Calculated mean nearest-neighbour distance and surface energy of films that contain nickel

Calculations with CHGNet 0.3.0, run in the chgnet package, supplied the mean nearest-neighbour distance and surface energy of the 11 films that contain nickel collected in the table below.

```
crystal	crystal structure	film	mean nearest-neighbour distance (Å)	surface energy (J/m²)
NiRu(11-20)	R-3m	5.2 Å	2.477	1.890
NiCu(100)	C2/m	6.2 Å	2.441	1.618
FeNi(110)	P4/mmm	8.7 Å	2.476	1.360
Al2CoNi(110)	P4/mmm	6.0 Å	2.449	1.289
Mn2CoNi(110)	P4/mmm	6.1 Å	2.432	1.287
MnFeCoNi(110)	P4mm	4.1 Å	2.363	1.245
Fe3Ni(111)	Cu3Au type	4.1 Å	2.518	1.187
NiPdSi(10-10)	P-62m	10.7 Å	2.323	1.010
MnNi2Ge(110)	Heusler	6.2 Å	2.444	0.860
NiTe(10-10)	NiAs type	13.8 Å	2.608	0.320
Ni2SeS(11-20)	P-6m2	5.4 Å	2.259	0.181
```

The mean nearest-neighbour distance spans a range from 2.259 Å for Ni2SeS(11-20) up to 2.608 Å for NiTe(10-10). The surface energy and the mean nearest-neighbour distance show no clear connection in this table.